The table below collects the calculated effective electron mass and bulk modulus of 18 crystals of space group R3m that contain sulfur, obtained with PBE in the unnamed code.

```
crystal     electron mass (mₑ)  bulk modulus (GPa)
Al2CS                     0.33                88.0
ZnBe3Se3S                 0.42                73.8
MgZn4S5                   0.18                65.8
Be3CdTe2S2                0.27                60.2
Be3HgTe2S2                0.21                59.5
MgZn2Cd2S5                0.17                58.3
RbLuSO                    0.36                57.5
CuAg3SO                   0.49                57.5
Cu3AgSO                   0.67                51.8
Hf4SeS7                   0.31                41.9
ZnPbSeS                   0.29                40.1
Zr4SeS7                   0.29                38.9
NbCu3SeS3                 1.23                38.1
NbCu3Se3S                 1.14                35.5
NbAu3SeS3                 0.23                34.5
Sn4Se7S                   0.35                31.4
TaAu3Se3S                 0.19                31.1
Na3SbSe3S                 0.63                17.9
```

In this table the effective electron mass and the bulk modulus show no clear relation. The bulk modulus ranges from 17.9 GPa for Na3SbSe3S to 88.0 GPa for Al2CS. Splitting the table, the 10 crystals that contain selenium average 38.3 GPa in bulk modulus, and the rest 62.3 GPa. Calculations of this kind do not show whether all of these crystals can be made, and some of them exist only on paper.